The table lists the maximum zone-centre phonon frequency without LO shift, density and volume per atom of 10 crystals that contain aluminium. All values were calculated with PET-MAD-S 1.6 in UPET.

| crystal | max. phonon at Γ, no LO shift (cm⁻¹) | density (g/cm³) | volume per atom (Å³) |
|---|---|---|---|
| AlGaIn2Bi2As2 (Pmm2) | 307 | 6.2 | 30.09 |
| Lu2AlAs3 (P-6m2) | 299 | 7.6 | 21.82 |
| Al4AsP3 (P-43m) | 421 | 2.7 | 21.09 |
| Sc2AlGaP4 (P4/mmm) | 340 | 3.6 | 18.14 |
| AlMo6Sn (Pm-3) | 322 | 9.4 | 15.90 |
| Al4Cu3Pt (P4/mmm) | 374 | 7.6 | 13.42 |
| AlGaIn2N4 (P2_1) | 715 | 6.1 | 13.02 |
| Na2AlBC2 (P-6m2) | 989 | 2.4 | 12.35 |
| ScAl4Ga3N8 (Pm) | 789 | 4.4 | 11.25 |
| Zr2HfAl2N5 (R-3m) | 718 | 7.6 | 10.60 |

Crystals with a larger volume per atom mostly have a lower maximum zone-centre phonon frequency without LO shift. This is a tendency, not a strict rule. Al4AsP3 is an exception. Its volume per atom is larger than that of AlMo6Sn (21.09 Å³ against 15.90 Å³). Yet its maximum zone-centre phonon frequency without LO shift, 421 cm⁻¹, is higher than that of AlMo6Sn, 322 cm⁻¹. Of all entries, the maximum zone-centre phonon frequency without LO shift of Na2AlBC2 is highest (989 cm⁻¹). That of Lu2AlAs3 is lowest (299 cm⁻¹). If only the 3 crystals that contain nitrogen are taken, the mean maximum zone-centre phonon frequency without LO shift is 741 cm⁻¹. For the others, the mean is 436 cm⁻¹.